**Films with (001) faces that contain nitrogen and their calculated density of states near the Fermi level, surface energy and mean nearest-neighbour distance**

We list below the density of states near the Fermi level, surface energy and mean nearest-neighbour distance of 8 films with (001) faces that contain nitrogen. None of these numbers is measured: all come from PBE calculations run in VASP 6.6.1.

\begin{tabular}{lrrrrr}
\hline
crystal & crystal structure & film & DOS within 0.2 eV of the Fermi level (states/eV per atom) & surface energy (J/m²) & mean nearest-neighbour distance (Å) \\
\hline
ZrTi2N3(001) & Immm & 4.6 Å & 0.5 & 2.86 & 2.1304 \\
HfTiN2(001) & Pmmn & 12.5 Å & 0.5 & 2.78 & 2.1378 \\
Ti2N(001) & rutile & 6.1 Å & 1.1 & 2.63 & 1.9825 \\
Ti2NbN3(001) & Immm & 9.2 Å & 0.4 & 2.38 & 2.0817 \\
Zr2HfN3(001) & I4/mmm & 6.9 Å & 0.3 & 1.42 & 2.2256 \\
Hf3CN2(001) & I4/mmm & 13.8 Å & 0.3 & 1.24 & 2.2417 \\
GdN(001) & rock salt & 10.0 Å & 0.0 & 0.86 & 2.3639 \\
SrN2(001) & I4/mmm & 12.6 Å & 0.6 & 0.52 & 1.6568 \\
\hline
\end{tabular}

The density of states near the Fermi level and the mean nearest-neighbour distance tend to move in opposite directions: crystals with a higher density of states near the Fermi level usually have a smaller mean nearest-neighbour distance. HfTiN2(001) and Ti2NbN3(001) go against this. Although HfTiN2(001) has the higher density of states near the Fermi level of the two (0.5 states/eV per atom and 0.4 states/eV per atom), its mean nearest-neighbour distance of 2.1378 Å is larger than the 2.0817 Å of Ti2NbN3(001). Of all the crystals in the table, GdN(001) has the largest mean nearest-neighbour distance, 2.3639 Å, and SrN2(001) the smallest, 1.6568 Å.